# Crystals that contain arsenic: effective hole mass, effective electron mass and band gap

Here we collect 6 crystals that contain arsenic. For each, the effective hole mass, effective electron mass and band gap were calculated with HISS, using the unnamed code. The crystal structures used here had been relaxed beforehand with HSE06.

```json
[
  {"crystal": "Al3AgAs2Te2 (P-4m2)", "hole mass (mₑ)": 0.652, "electron mass (mₑ)": 0.4, "band gap (eV)": 1.821},
  {"crystal": "Al6Ag2As3PTe4 (Fmm2)", "hole mass (mₑ)": 0.638, "electron mass (mₑ)": 0.4, "band gap (eV)": 1.715},
  {"crystal": "Al3AgAsPTe2 (I2_12_12_1)", "hole mass (mₑ)": 0.625, "electron mass (mₑ)": 0.4, "band gap (eV)": 1.610},
  {"crystal": "Al6Ag2AsP3Te4 (Fmm2)", "hole mass (mₑ)": 0.611, "electron mass (mₑ)": 0.4, "band gap (eV)": 1.545},
  {"crystal": "In4AsP3 (P3m1)", "hole mass (mₑ)": 0.207, "electron mass (mₑ)": 0.1, "band gap (eV)": 1.407},
  {"crystal": "ZnInAsSe (R3m)", "hole mass (mₑ)": 0.182, "electron mass (mₑ)": 0.1, "band gap (eV)": 1.296}
]
```

Ordering by band gap and ordering by effective hole mass give the same sequence of crystals here, with no exceptions. The largest effective hole mass in the table belongs to Al3AgAs2Te2 (0.652 mₑ). The smallest effective hole mass belongs to ZnInAsSe (0.182 mₑ).